# A table of band gap, electron affinity and ionisation energy for films that contain sulfur

For 8 films that contain sulfur we calculated the band gap, electron affinity and ionisation energy with PBEsol, using VASP 6.6.1, and the results are collected in the table below. Before the calculations, the structures were relaxed with a different method, PBE.

```
crystal         crystal structure    film  band gap (eV)  electron affinity (eV)  ionisation energy (eV)
Sn2Pb3S5(010)                C2/m   4.2 Å           1.56                   3.287                     4.8
NaS(10-10)                  P-62m  11.1 Å           0.22                   3.557                     3.8
Li4SiGeS6(010)                 Cm  17.7 Å           2.31                   3.635                     5.9
Ge2TeS(010)                    Cm   4.0 Å           1.00                   4.017                     5.0
Pb6SeS5(10-10)              P-3m1   7.4 Å           0.95                   4.200                     5.1
Cd3Te2S(100)                I-4m2   9.1 Å           1.11                   4.281                     5.4
GaInS3(010)                    Cm   7.7 Å           1.88                   4.440                     6.3
HfTiS4(010)                    Pc  17.9 Å           0.45                   5.476                     5.9
```

GaInS3(010) stands out with the highest ionisation energy, 6.3 eV, whereas the lowest value, 3.8 eV, is found for NaS(10-10). As a rule, though not in every case, the crystals with a larger electron affinity are also those with a higher ionisation energy. Pb6SeS5(10-10) and Li4SiGeS6(010) go against this tendency: with an electron affinity of 4.200 eV, Pb6SeS5(10-10) exceeds Li4SiGeS6(010) (3.635 eV) in this respect, yet its ionisation energy, 5.1 eV, is lower than that of Li4SiGeS6(010), 5.9 eV.